**Table of density and mean nearest-neighbour distance for crystals of four elements**

The following data cover 9 crystals of four elements. For each, the table gives the density and mean nearest-neighbour distance, calculated with r2SCAN in VASP 6.6.1.

```
crystal,density (g/cm³),mean nearest-neighbour distance (Å)
KNaNiF6 (F-43m),3.316,1.997
Li2MoGeS6 (R-3),3.496,2.393
SrCaNb2O6 (Fm-3m),5.241,2.175
Co2AgPd2Si5 (P4mm),7.279,2.496
TaBi2SbO8 (Cmmm),8.244,2.033
Al3NiPtRh (P4mm),9.229,2.544
Cu3Au2PdSn6 (R3),9.542,2.638
HfNbCr2Mo4 (P4/mmm),10.288,2.702
NiPd3Pt2Si3 (Amm2),11.360,2.398
```

The mean nearest-neighbour distance and the density tend to go together here. Where the mean nearest-neighbour distance is larger, the density is mostly higher as well. Li2MoGeS6 and TaBi2SbO8 show an exception. The mean nearest-neighbour distance is larger for Li2MoGeS6 (2.393 Å, against 2.033 Å for TaBi2SbO8), yet the density of Li2MoGeS6 is lower: 3.496 g/cm³ against 8.244 g/cm³. For the 3 crystals that contain palladium, the mean density comes to 9.394 g/cm³. The remaining crystals give a mean of 6.636 g/cm³. Li2MoGeS6 and NiPd3Pt2Si3 have nearly the same mean nearest-neighbour distance (2.393 Å and 2.398 Å), but clearly different densities: 3.496 g/cm³ and 11.360 g/cm³. Of the crystals listed, NiPd3Pt2Si3 has the highest density, at 11.360 g/cm³, and KNaNiF6 has the lowest density, at 3.316 g/cm³.

It should be kept in mind that not every crystal listed here is known to be makeable. Some have so far been studied only in calculations.